# On the surface energy and mean nearest-neighbour distance of films that contain nickel

Calculations with PET-OMat-S in UPET yield the surface energy and mean nearest-neighbour distance for 13 films that contain nickel. These values make up the table.

| crystal | crystal structure | film | surface energy (J/m²) | mean nearest-neighbour distance (Å) |
|---|---|---|---|---|
| YNi2B2C(100) | I4/mmm | 5.3 Å | 2.05 | 1.83 |
| FeNiSi4(11-20) | R-3m | 5.7 Å | 1.51 | 2.31 |
| NiPt5Si3(010) | Amm2 | 5.6 Å | 1.49 | 2.36 |
| NiIr2Si6(100) | I4/mmm | 3.9 Å | 1.24 | 2.36 |
| TiAlCoNi(110) | P4mm | 4.1 Å | 1.63 | 2.40 |
| MnNi2Si(110) | Heusler | 8.1 Å | 1.52 | 2.42 |
| Fe2Ni3(001) | Immm | 6.3 Å | 2.45 | 2.44 |
| CoNi2(0001) | P-3m1 | 12.0 Å | 1.89 | 2.46 |
| Mn2ZnNi(110) | P4/mmm | 6.2 Å | 1.56 | 2.51 |
| BaNi2As2(001) | C2/m | 11.9 Å | 0.50 | 2.51 |
| CoNiPt(001) | P2/m | 12.8 Å | 1.42 | 2.54 |
| NiTe2(10-10) | CdI2 type | 9.9 Å | 0.38 | 2.54 |
| Hf2NiRu(110) | P4/mmm | 6.8 Å | 1.72 | 2.69 |

The mean nearest-neighbour distance ranges from 1.83 Å for YNi2B2C(100) to 2.69 Å for Hf2NiRu(110). In these data, the surface energy and the mean nearest-neighbour distance appear unrelated.